This table gives Debye temperature, bulk modulus, Poisson's ratio and mean nearest-neighbour distance for 13 crystals that contain palladium, all values calculated with PET-OMat-S in UPET.

```
crystal             elastic Debye temperature (K)  bulk modulus (GPa)  Poisson's ratio  mean nearest-neighbour distance (Å)
CoPdSi2 (Pmc2_1)                           475.00                 166             0.29                               2.3266
Fe3Co2Ni6Pd (Pm)                           431.78                 173             0.31                               2.4751
Ni5Pd2 (C2/m)                              388.41                 189             0.33                               2.5512
CoNiPd2 (P2/m)                             376.34                 165             0.30                               2.6293
Co3Pd2 (P-3m1)                             354.26                 181             0.35                               2.5227
Ti3NiPd4Si8 (Pm)                           354.23                 141             0.37                               2.4329
MnFe4Pd3Pt2 (Pm)                           342.61                 158             0.30                               2.6660
Ni2PdPt (I4/mmm)                           339.64                 195             0.33                               2.6315
PdIr3Ge4 (Pm)                              305.28                 160             0.32                               2.4971
FeCoPd2 (Pmm2)                             302.31                 164             0.37                               2.6227
AgHgPd2 (C2/m)                             212.50                 116             0.37                               2.8514
InAuPd2 (P3m1)                             182.31                 113             0.40                               2.7828
Cu3Au4PdSn4 (C2/m)                         181.99                  92             0.38                               2.7188
```

The largest mean nearest-neighbour distance, 2.8514 Å, belongs to AgHgPd2, the smallest, 2.3266 Å, to CoPdSi2. Crystals with a larger mean nearest-neighbour distance generally have a lower Debye temperature. The tendency does not hold for CoNiPd2 and PdIr3Ge4: the mean nearest-neighbour distance of CoNiPd2 is larger (2.6293 Å against 2.4971 Å), while its Debye temperature is higher (376.34 K against 305.28 K).